I ran LDA calculations in VASP for 13 crystals of two elements, and the table below gives the Fermi velocity, density and density of states near the Fermi level that came out of them.

```
crystal               mean Fermi velocity (×10⁵ m/s)  density (g/cm³)  DOS within 0.2 eV of the Fermi level (states/eV per atom)
V3Au (Cu3Au type)                              2.731             10.6                                                      1.602
AlPt3 (Cu3Au type)                             3.935             17.7                                                      0.644
HfB (Cmcm)                                     3.971             12.7                                                      0.600
HfAu (CsCl type)                               4.009             16.9                                                      1.195
Ag2O (CdI2 type)                               4.068              9.7                                                      0.607
ScAl (CsCl type)                               4.325              3.3                                                      0.395
CoP (rock salt)                                4.485              6.4                                                      0.895
PtTe2 (CdI2 type)                              5.947             10.5                                                      0.407
ThN (rock salt)                                7.423             12.3                                                      0.462
Mg2Ni (antifluorite)                           7.942              3.3                                                      0.370
Cu2Au (CdI2 type)                             10.639             13.5                                                      0.289
InSb (Pmmn)                                   11.740              7.4                                                      0.394
GaSb (I-4m2)                                  12.350              7.1                                                      0.375
```

The highest Fermi velocity belongs to GaSb and the lowest Fermi velocity belongs to V3Au, with values of 12.350 ×10⁵ m/s and 2.731 ×10⁵ m/s. The Fermi velocity and the density of states near the Fermi level broadly run against each other here, so that a higher Fermi velocity usually comes with a lower density of states near the Fermi level. An example that does not follow the pattern is CoP, whose Fermi velocity of 4.485 ×10⁵ m/s exceeds the 3.971 ×10⁵ m/s of HfB, while the density of states near the Fermi level of CoP (0.895 states/eV per atom) is higher than that of HfB (0.600 states/eV per atom). HfAu and AlPt3 go against it too, since HfAu has the higher Fermi velocity (4.009 ×10⁵ m/s against 3.935 ×10⁵ m/s) and yet its density of states near the Fermi level is higher than that of AlPt3 (1.195 states/eV per atom against 0.644 states/eV per atom). A similar Fermi velocity does not guarantee a similar density of states near the Fermi level: HfAu and Ag2O have Fermi velocities of 4.009 ×10⁵ m/s and 4.068 ×10⁵ m/s but densities of states near the Fermi level of 1.195 states/eV per atom and 0.607 states/eV per atom.